Crystals of four elements: formation energy and band gap

12 crystals of four elements with their formation energy and band gap, calculated with HSE06 in the unnamed plane-wave code. Mean atomic mass follows from the formula, not from the calculations.

```
crystal       structure  formation energy (eV/atom)  mean atomic mass (u)  band gap (eV)
Sr4Ca2Li3Pt3         P1                     -0.5245                    86            0.0
Ta3Nb3Co4Cu2     I4/mmm                      0.2207                    99            0.0
TaWMo2N4           Amm2                     -0.4768                    77            0.0
Ta3VCN3            P3m1                     -1.0075                    81            0.0
InNi4Sn2Sb       I4/mmm                      0.0686                    89            0.0
In4GeSb2Se        I-42m                     -0.2442                   107            0.2
Cd2Ge2As3P           C2                     -0.1600                    78            0.7
Cu2ZnSnSe4          I-4                     -0.5291                    78            0.9
Cu2ZnSnS4         I-42m                     -0.5903                    55            1.3
BeCd4Te4Se          R3m                     -0.5506                   105            1.4
SrMoTeO6           P312                     -1.8196                    45            1.8
Ba2ZrHfO6        P4/mmm                     -3.4392                    64            4.8
```

3 crystals contain tantalum. Their mean band gap is 0.0 eV, that of the others 1.2 eV. Mostly, a crystal with a larger band gap has a lower formation energy. An exception is Cd2Ge2As3P: its band gap is larger than that of Ta3VCN3 (0.7 eV against 0.0 eV), yet its formation energy is higher (-0.1600 eV/atom against -1.0075 eV/atom).